This memo covers 12 crystals of space group Pmm2. Their lattice parameter a and band gap come from WC calculations run in GPAW 26.7.0 and are given in the table that follows.

\begin{tabular}{lrr}
\hline
crystal & a (Å) & band gap (eV) \\
\hline
AlInSbAs & 4.29 & 0.205 \\
Ba2LaTaO6 & 4.06 & 2.905 \\
GaInSbAs & 4.29 & 0.000 \\
BeCd2HgSe4 & 4.10 & 0.404 \\
GaInAsP & 4.07 & 0.232 \\
NbVN2 & 2.75 & 0.000 \\
BeCd2HgS4 & 3.89 & 0.882 \\
BeCd2HgTe4 & 4.41 & 0.614 \\
AlInAsP & 4.06 & 1.014 \\
NaZn2TlF6 & 4.05 & 3.689 \\
Li2HfPbSe4 & 3.89 & 0.393 \\
Si2GeSn & 4.06 & 0.000 \\
\hline
\end{tabular}

The lattice parameter a and the band gap of these crystals do not follow each other in any clear way.

Expect band gaps from WC to be smaller than measured values in most cases. These results do not establish that each crystal can be made. Some of them exist only as calculated structures.